Results for crystals of space group P6/mmm: volume per atom, density of states near the Fermi level and density

Calculations with PBEsol in ABINIT 10.8.3 have given us the volume per atom, density of states near the Fermi level and density of 12 crystals of space group P6/mmm, which are set out in the table below.

```
crystal,volume per atom (Å³),DOS within 0.2 eV of the Fermi level (states/eV per atom),density (g/cm³)
Ti,16.51,0.97,4.81
HfB2,9.76,0.10,11.35
TiB2,8.38,0.13,4.59
Nb4Al3,16.46,0.95,6.52
In,26.31,0.56,7.25
MgB2,9.51,0.23,2.67
ZrB2,10.09,0.10,6.19
Hf,21.46,0.82,13.81
ScB2,9.84,0.31,3.75
YZn5,16.20,0.32,7.10
TaB2,9.04,0.32,12.40
LaZn5,17.39,0.39,7.41
```

The mean density of states near the Fermi level of the 6 crystals that contain boron is 0.20 states/eV per atom. The crystals that remain have a mean density of states near the Fermi level of 0.67 states/eV per atom. In most cases, the crystals whose density of states near the Fermi level is higher are also those whose volume per atom is larger. Against this trend, TaB2 combines a higher density of states near the Fermi level than ZrB2 (0.32 states/eV per atom versus 0.10 states/eV per atom) with a volume per atom that is smaller (9.04 Å³ versus 10.09 Å³).